The table below gives the band gap and volume per atom of 8 crystals of space group P3m1 that contain oxygen. All values come from PBE+D3(BJ) calculations carried out in VASP.

```
crystal    band gap (eV)  volume per atom (Å³)
ScAlO3               3.6                  11.1
ScGaO3               1.7                  11.9
ScInO3               1.2                  13.0
ScAuO2               0.2                  15.3
SrHg2SnO5            0.0                  14.1
ReSnTeO8             0.0                  17.3
Ta4Se7O              0.0                  19.9
InAuO2               0.0                  16.5
```

We see a steady fall in the band gap when a single element moves down its group: ScAlO3 3.6 eV, ScGaO3 1.7 eV, ScInO3 1.2 eV. The volume per atom and the band gap largely run against each other: where the volume per atom is larger, the band gap is usually smaller. Compare ScAuO2 with SrHg2SnO5. The volume per atom of ScAuO2 is larger (15.3 Å³ against 14.1 Å³), while its band gap is larger (0.2 eV against 0.0 eV). For the 4 crystals that contain scandium, the band gap averages 1.7 eV. The remaining crystals average 0.0 eV.